**Computed electron affinity, band gap and ionisation energy of selected films with (110) faces**

For 18 films with (110) faces, the electron affinity, band gap and ionisation energy given here were calculated with PBE0@PBE, using GPAW. All structures used here were previously relaxed with PBEsol.

```
crystal       crystal structure                     film  electron affinity (eV)  band gap (eV)  ionisation energy (eV)
Na2BrCl(110)             P4/mmm                    5.8 Å                    1.35           6.68                   8.028
SiGeO4(110)              C222_1                   10.0 Å                    3.34           6.47                   9.808
Si2N2O(110)              Cmc2_1                    9.4 Å                    2.17           5.92                   8.087
NaC(110)               I4_1/acd                    7.1 Å                    0.94           5.32                   6.264
BN(110)                       –    8 Å, B at the surface                    3.29           4.60                   7.894
Rb4HCl3(110)             P4/mmm                   12.9 Å                    0.50           4.54                   5.041
K2PtCl6(110)              Fm-3m                    3.4 Å                    3.85           4.49                   8.334
ZnS(110)            zinc blende                   13.3 Å                    2.95           4.29                   7.247
C(110)                  diamond          3.8 Å, H-capped                    0.61           4.24                   4.849
SiC(110)            zinc blende         12.3 Å, H-capped                    2.68           3.38                   6.053
CdSe(110)           zinc blende                    6.5 Å                    3.53           3.03                   6.561
InAlN2(110)               I-42d                    8.3 Å                    3.76           2.71                   6.462
In2Se3(110)                Imm2                   11.6 Å                    4.19           2.64                   6.832
AlP(110)            zinc blende                    9.7 Å                    4.25           2.30                   6.550
GaP(110)            zinc blende                    9.6 Å                    3.87           2.23                   6.099
SiGe(110)           zinc blende         11.8 Å, H-capped                    2.93           2.21                   5.143
InP(110)            zinc blende                    6.2 Å                    4.13           1.80                   5.930
GaIn2N3(110)                  –  11 Å, Ga at the surface                    5.15           1.46                   6.603
```

Among the crystals listed, Na2BrCl(110) has the largest band gap, at 6.68 eV, and GaIn2N3(110) the smallest, at 1.46 eV. The band gap and the electron affinity tend to move in opposite directions: where the band gap is larger, the electron affinity is mostly smaller. One departure from this pattern concerns SiGeO4(110) and C(110). The band gap of SiGeO4(110) is larger (6.47 eV against 4.24 eV), while its electron affinity is larger (3.34 eV against 0.61 eV). With almost equal band gap, namely 4.54 eV for Rb4HCl3(110) and 4.49 eV for K2PtCl6(110), the two crystals nevertheless show a clear difference in electron affinity: 0.50 eV and 3.85 eV. Averaged over the 4 crystals that contain indium, the band gap is 2.15 eV. For the others it is 4.26 eV.